## Crystals that contain gallium: calculated density, volume per atom and Fermi velocity

Calculated values of the density, volume per atom and Fermi velocity are reported here for 11 crystals that contain gallium. All calculations were carried out in SIESTA at the LDA level.

| crystal | structure | density (g/cm³) | volume per atom (Å³) | mean Fermi velocity (×10⁵ m/s) |
|---|---|---|---|---|
| GaTe | zinc blende | 4.8 | 34.2 | 4.24 |
| GaSbAs2 | P3m1 | 5.2 | 27.4 | 5.82 |
| GaInSbP | P3m1 | 5.3 | 26.7 | 3.53 |
| GaAlSb2 | R-3m | 6.1 | 23.1 | 8.98 |
| Ga2Pb | CdI2 type | 8.5 | 22.5 | 13.42 |
| GaAuAsP | R3m | 7.3 | 21.3 | 6.36 |
| ZnGaAu | half-Heusler | 10.3 | 17.8 | 12.50 |
| ScGaAg2 | Heusler | 8.3 | 16.5 | 6.52 |
| ScNbGa2 | Pmmm | 7.0 | 16.4 | 4.30 |
| MgGaNi2 | Heusler | 7.3 | 12.1 | 5.63 |
| GaN | WC type | 7.0 | 9.9 | 4.87 |

Crystals with a higher density tend to have a higher Fermi velocity as well. Against the trend, a higher density is found for MgGaNi2 than for GaAlSb2 (7.3 g/cm³ and 6.1 g/cm³), whereas the Fermi velocity of MgGaNi2 is lower: 5.63 ×10⁵ m/s, compared with 8.98 ×10⁵ m/s.

A deviation of the same kind is observed for ScNbGa2 relative to GaSbAs2. The density of ScNbGa2 is higher, at 7.0 g/cm³ against 5.2 g/cm³, but a lower Fermi velocity is obtained for it (4.30 ×10⁵ m/s against 5.82 ×10⁵ m/s). The lowest Fermi velocity was calculated for GaInSbP and the highest for Ga2Pb, with values of 3.53 ×10⁵ m/s and 13.42 ×10⁵ m/s respectively.